Band gaps of crystals that contain tungsten

The table lists the band gaps of 10 crystals that contain tungsten, calculated with PBE0@PBE in GPAW. The structures used in these calculations had previously been relaxed with rev-vdW-DF2. Unlike the other columns, the mean atomic mass was derived from the formula.

| crystal | structure | band gap (eV) | mean atomic mass (u) |
|---|---|---|---|
| WS2 | P6_3/mmc | 2.1 | 83 |
| W2TeS3 | P3m1 | 1.7 | 99 |
| W3MoSe7S | P3m1 | 1.9 | 103 |
| W2SeS3 | P3m1 | 2.0 | 90 |
| W2SeS3 | P2/m | 2.1 | 90 |
| WO2 | P6_3/mmc | 2.4 | 72 |
| WSeS | R3m | 2.0 | 98 |
| WSiSb2O8 | Pm | 4.1 | 49 |
| WMoO6 | Pmc2_1 | 3.6 | 47 |
| W4TeSe5S2 | P3m1 | 1.4 | 110 |

The band gap tends to decrease as the mean atomic mass increases: crystals whose mean atomic mass is higher mostly have a smaller band gap. An exception is W3MoSe7S: its mean atomic mass is higher than that of W2TeS3 (103 u against 99 u), yet its band gap is larger (1.9 eV against 1.7 eV). The 7 crystals that contain sulfur have a mean band gap of 1.9 eV, compared with 3.4 eV for the others. WSiSb2O8 has the largest band gap of all entries, 4.1 eV, while W4TeSe5S2 has the smallest band gap, 1.4 eV.